Crystals of space group Pm, minimum direct gap, mean nearest-neighbour distance and density

I ran GFN1-xTB calculations in tblite for 11 crystals of space group Pm, and the table collects their minimum direct gap, mean nearest-neighbour distance and density.

```
crystal,minimum direct gap (eV),mean nearest-neighbour distance (Å),density (g/cm³)
B8PN7,4.191,1.59,3.4
Si5GeN8,4.119,1.77,3.3
Si5PbN8,2.153,1.78,4.4
ZrSi4GeN8,1.848,1.78,3.8
Si5SnN8,1.772,1.77,3.8
B2AsP,1.661,2.00,4.2
HfSi4CN8,1.546,1.69,4.5
ZrHfSi4N8,1.487,1.79,4.5
HfSi4PbN8,1.357,1.79,5.6
ScB3N4,0.491,1.54,3.6
Si3Ge2PbC2,0.202,2.07,5.4
```

Crystals with a larger minimum direct gap mostly have a lower density, though not in every case. One case against the trend: for Si5PbN8 the minimum direct gap is 2.153 eV and the density is 4.4 g/cm³, for ScB3N4 the minimum direct gap is 0.491 eV and the density is 3.6 g/cm³. The larger minimum direct gap here comes with the higher density.